The table below covers 6 films that contain oxygen and gives the electron affinity and ionisation energy of each. HLE16 calculations in VASP supply every value. The crystal structures come from an earlier relaxation with HSE06.

| crystal | crystal structure | film | electron affinity (eV) | ionisation energy (eV) |
|---|---|---|---|---|
| Ba4P2O(110) | Cmce | 16.2 Å | 1.404 | 2.89 |
| SrCa4O5(010) | C2/m | 6.8 Å | 1.342 | 4.39 |
| SrZnO2(010) | Pnma | 8.3 Å | 2.409 | 5.15 |
| Co2As2O7(110) | C2/m | 5.0 Å | 7.750 | 8.24 |
| HfO2(010) | Pnma | 9.9 Å | 5.154 | 9.11 |
| NiWO4(010) | P2/c | 16.9 Å | 9.119 | 9.64 |

At 9.64 eV, the ionisation energy of NiWO4(010) is the highest in the table. Ba4P2O(110) sits at the other end with 2.89 eV. As a rule, though not without exceptions, the ionisation energy is higher where the electron affinity is larger. The tendency does not hold for Ba4P2O(110) and SrCa4O5(010). Although Ba4P2O(110) has a larger electron affinity (1.404 eV, against 1.342 eV for SrCa4O5(010)), its ionisation energy of 2.89 eV is lower than the 4.39 eV of SrCa4O5(010).